## Change in volume per atom, distance to the site's neighbours and substitution energy of chlorine-doped crystals

Here we turn to 6 chlorine-doped crystals. Their change in volume per atom, distance to the site's neighbours and substitution energy, as calculated with SevenNet-0 in SevenNet, are listed in the table that follows.

```json
[
  {"crystal": "Ba2HfTaO6", "crystal structure": "P4/mmm", "defect": "Cl-doped, cell of 30 atoms", "change in volume (%)": 3.674, "mean distance to neighbours (Å)": 2.368, "substitution energy (eV)": 4.5},
  {"crystal": "TiO2", "crystal structure": "Pbcn", "defect": "Cl-doped, cell of 24 atoms", "change in volume (%)": 6.309, "mean distance to neighbours (Å)": 2.361, "substitution energy (eV)": 3.2},
  {"crystal": "SrSnO3", "crystal structure": "Imma", "defect": "Cl-doped, cell of 40 atoms", "change in volume (%)": 3.968, "mean distance to neighbours (Å)": 2.485, "substitution energy (eV)": 2.6},
  {"crystal": "InCuSe2", "crystal structure": "I-42d", "defect": "Cl-doped, cell of 32 atoms", "change in volume (%)": 1.377, "mean distance to neighbours (Å)": 2.937, "substitution energy (eV)": -0.1},
  {"crystal": "Zn2CdS3", "crystal structure": "I-4m2", "defect": "Cl-doped, cell of 30 atoms", "change in volume (%)": 0.985, "mean distance to neighbours (Å)": 2.647, "substitution energy (eV)": -0.2},
  {"crystal": "HgZnTe2", "crystal structure": "P3m1", "defect": "Cl-doped, cell of 36 atoms", "change in volume (%)": 1.181, "mean distance to neighbours (Å)": 3.113, "substitution energy (eV)": -0.6}
]
```

In most cases, a crystal with a larger distance to the site's neighbours has a lower substitution energy, though this should be read as a tendency rather than a strict rule. The tendency does not hold for Cl-doped Ba2HfTaO6 and Cl-doped TiO2. With a larger distance to the site's neighbours (2.368 Å against 2.361 Å), Cl-doped Ba2HfTaO6 still has a higher substitution energy (4.5 eV against 3.2 eV). The energies listed are those of neutral defects, where atoms are exchanged with the pure elements.